Point defects in crystals that contain tantalum: change in volume per atom and distance to the site's neighbours

This table contains 17 point defects in crystals that contain tantalum and their change in volume per atom and distance to the site's neighbours, each calculated with PET-OMat-S in UPET.

| crystal | crystal structure | defect | change in volume (%) | mean distance to neighbours (Å) |
|---|---|---|---|---|
| Ta2GaC | P6_3/mmc | Zn-doped, cell of 32 atoms | 0.07 | 2.988 |
| Ta3Nb3CN5 | P4mm | 10% Se | 13.36 | 2.883 |
| KTaO3 | cubic perovskite | 12.5% Pb | 0.49 | 2.823 |
| TaCo2Ir | P4/mmm | 25% Ti | −1.12 | 2.625 |
| Ti2TaCo9 | P4/mmm | 11.1% Al | 3.01 | 2.625 |
| LaYTa2O8 | C2 | Sr-doped, cell of 48 atoms | 2.08 | 2.572 |
| Ta2O5 | Pmmn | 5% Cl | 2.65 | 2.490 |
| TiTaC2 | R-3m | Cl-doped, cell of 28 atoms | 3.83 | 2.473 |
| Ta5NbN6 | Cm | Ru-doped, cell of 24 atoms | 0.59 | 2.321 |
| TiTa2NbC4 | R3m | Mg-doped, cell of 32 atoms | 0.67 | 2.258 |
| Ta3NbC3 | R3m | N-doped, cell of 28 atoms | −0.40 | 2.230 |
| Ta2VC3 | I4/mmm | 25% Sc | 0.56 | 2.222 |
| YTaO4 | P2_1 | 6.25% F | 1.28 | 2.198 |
| Li2TaNbO6 | R-3 | Sn-doped, cell of 40 atoms | 0.62 | 2.072 |
| TaAgO3 | R-3c | Ti-doped, cell of 40 atoms | −0.68 | 2.015 |
| TaNO | P2_1/c | Si-doped, cell of 24 atoms | 2.39 | 1.951 |
| TaVO5 | Pnma | Mo-doped, cell of 28 atoms | 1.39 | 1.771 |

The largest change in volume per atom in the table belongs to Ta3Nb3CN5 with 10% Se, at 13.36 %. The smallest change in volume per atom belongs to TaCo2Ir with 25% Ti, at −1.12 %. The change in volume per atom and the distance to the site's neighbours show no clear relation in this table. The mean change in volume per atom is 5.45 % among the 3 crystals that contain nitrogen and 1.03 % among the others.